Here we look at 11 crystals that contain praseodymium. Their net spin moment per atom outside the frozen 4f shells, formation energy and volume per atom were calculated in VASP 6.6.1 with PBE+U, and the table below shows the results. Unlike the other columns, the mean atomic mass was not calculated but simply follows from the formula of each crystal.

| crystal | structure | net moment per atom, without frozen 4f (μB) | formation energy (eV/atom) | mean atomic mass (u) | volume per atom (Å³) |
|---|---|---|---|---|---|
| PrGdIn | Pnma | 2.6 | -0.346 | 138 | 31.07 |
| PrEuCuS3 | Pnma | 1.2 | -1.899 | 75 | 22.03 |
| Pr2EuSe4 | I-42d | 1.0 | -2.217 | 107 | 26.72 |
| Pr2GdSe3N | Pnma | 1.0 | -2.062 | 99 | 25.73 |
| Sr4PrMn5O15 | C2/m | 0.6 | -2.571 | 40 | 11.65 |
| Ba2Pr2Co4O11 | I4/mmm | 0.6 | -2.337 | 51 | 12.83 |
| CaPrCr2O6 | Pmn2_1 | 0.5 | -2.863 | 38 | 11.55 |
| PrMnGeO5 | P-1 | 0.5 | -2.680 | 44 | 12.95 |
| PrFe4Co3O12 | Im-3 | 0.2 | -1.771 | 37 | 10.53 |
| PrVO3 | Pnma | 0.0 | -3.215 | 48 | 12.47 |
| CsPrV2O7 | Pmc2_1 | 0.0 | -2.723 | 44 | 14.39 |

Crystals with a higher mean atomic mass tend to have a larger volume per atom as well. You can see an exception in Ba2Pr2Co4O11 and CsPrV2O7: Ba2Pr2Co4O11 has the higher mean atomic mass of the two, 51 u compared with 44 u, and still its volume per atom (12.83 Å³) is smaller than that of CsPrV2O7 (14.39 Å³). For the 7 crystals in the table that contain oxygen, the volume per atom averages 12.34 Å³. The other crystals have a mean volume per atom of 26.39 Å³. As for the volume per atom, the two ends of the range are marked by PrGdIn with 31.07 Å³ and by PrFe4Co3O12 with 10.53 Å³.